The table lists the maximum zone-centre phonon frequency without LO shift and band gap of 10 crystals of two elements, calculated with r2SCAN+rVV10 in VASP.

```
crystal             max. phonon at Γ, no LO shift (cm⁻¹)  band gap (eV)
LiMg (CsCl type)                                  369.93           0.00
CuSe (P4/nmm)                                     237.02           0.00
ZnAu (CsCl type)                                  145.53           0.00
LuAu (CsCl type)                                   89.76           0.00
SnAs (rock salt)                                   93.69           0.00
SiGe (zinc blende)                                417.51           0.72
AlSb (wurtzite)                                   326.70           1.37
AlAs (wurtzite)                                   369.54           2.08
AlP (wurtzite)                                    441.87           2.26
AlN (wurtzite)                                    745.44           4.92
```

Crystals with a larger band gap tend to have a higher maximum zone-centre phonon frequency without LO shift as well, though not without exceptions. An exception is seen for AlSb and LiMg: AlSb has the larger band gap of the two (1.37 eV against 0.00 eV), yet its maximum zone-centre phonon frequency without LO shift is lower (326.70 cm⁻¹ against 369.93 cm⁻¹). Of the crystals listed, AlN has the highest maximum zone-centre phonon frequency without LO shift, at 745.44 cm⁻¹, and LuAu the lowest, at 89.76 cm⁻¹.